### Computed effective hole mass, effective electron mass and volume per atom for crystals that contain arsenic

Here are the effective hole mass, effective electron mass and volume per atom of 9 crystals that contain arsenic, as obtained from r2SCAN calculations with VASP.

```
crystal      structure  hole mass (mₑ)  electron mass (mₑ)  volume per atom (Å³)
Ga4In2As3P3         Cm            0.16               0.076                23.228
Al3Ga4As7           Cm            0.19               0.095                22.806
LuMgCuAs2         P3m1            0.22               0.497                19.910
Al3In2As3P2        R3m            0.27               0.358                23.980
Li6BiAs         P4/mmm            0.29               0.342                16.598
Tl3AsSeS2           Cm            0.68               0.749                28.558
KAg2AsO4         I-42m            1.12               0.318                15.326
Ba3AsPO8           R3m            2.72               0.534                15.279
NaFeAs2O6           R3            4.24               1.367                12.309
```

The effective hole mass and the volume per atom tend to move in opposite directions in this table. Tl3AsSeS2 and Al3Ga4As7 go against this: the effective hole mass of Tl3AsSeS2 is larger (0.68 mₑ against 0.19 mₑ), yet its volume per atom is larger (28.558 Å³ against 22.806 Å³).